# The density and bulk modulus of crystals with the wurtzite structure

Here we collect calculated values of the density and bulk modulus for 11 crystals with the wurtzite structure. Every value comes from r2SCAN calculations run in GPAW.

| crystal | density (g/cm³) | bulk modulus (GPa) |
|---|---|---|
| BP | 3.0 | 170.1 |
| AlP | 2.3 | 90.3 |
| AlAs | 3.7 | 76.3 |
| GaAs | 5.2 | 74.0 |
| HgS | 7.3 | 57.7 |
| AlSb | 4.2 | 55.8 |
| GeSn | 5.5 | 55.2 |
| PdTe | 7.4 | 52.3 |
| HgSe | 7.8 | 49.2 |
| InSb | 5.6 | 42.2 |
| CdTe | 5.7 | 40.5 |

There is a tendency, rather than a strict rule, for a higher bulk modulus to accompany a lower density. One case running against this is HgS, whose bulk modulus (57.7 GPa) exceeds that of GeSn (55.2 GPa) while its density (7.3 g/cm³) is higher than that of GeSn (5.5 g/cm³).